# Results for films that contain nickel: surface energy and maximum atomic spin moment

The table below lists surface energy and maximum atomic spin moment for 16 films that contain nickel. All values were calculated at the PBEsol level with GPAW.

| crystal | crystal structure | film | surface energy (J/m²) | max. spin moment of an atom (μB) |
|---|---|---|---|---|
| CsNiCl3(11-20) | P6_3/mmc | 7.1 Å | 0.2 | 1.444 |
| NiAg(110) | CsCl type | 4.2 Å | 1.4 | 0.544 |
| CoNiSi2(110) | Pmm2 | 8.6 Å | 1.5 | 0.000 |
| MnFeNiPd(110) | P4mm | 7.6 Å | 2.1 | 3.854 |
| NiCu3(010) | C2/m | 3.8 Å | 2.1 | 0.495 |
| Fe2NiPt(110) | Pmmm | 4.2 Å | 2.2 | 2.882 |
| VNiSi(110) | half-Heusler | 5.7 Å | 2.2 | 0.461 |
| Fe2CoNi(110) | P4/mmm | 8.1 Å | 2.2 | 2.870 |
| FeNi3(111) | Cu3Au type | 8.1 Å | 2.4 | 2.868 |
| Ni3Pt(110) | P4/mmm | 3.7 Å | 2.4 | 0.799 |
| Ni2Cu(100) | I4/mmm | 4.9 Å | 2.4 | 0.667 |
| Ni2Cu3(001) | C2/m | 5.3 Å | 2.6 | 0.354 |
| TiNi2W(110) | P4/mmm | 7.5 Å | 2.6 | 0.000 |
| MnFe3NiPt(110) | P4mm | 3.6 Å | 2.7 | 3.473 |
| FeNi4(100) | C2/m | 7.1 Å | 2.7 | 2.718 |
| FeNiB(010) | Ima2 | 10.0 Å | 3.2 | 2.564 |

The mean maximum atomic spin moment is 3.033 μB over the 7 crystals that contain iron and 0.529 μB over all other entries. The maximum atomic spin moment and the surface energy show no consistent trend with respect to each other here.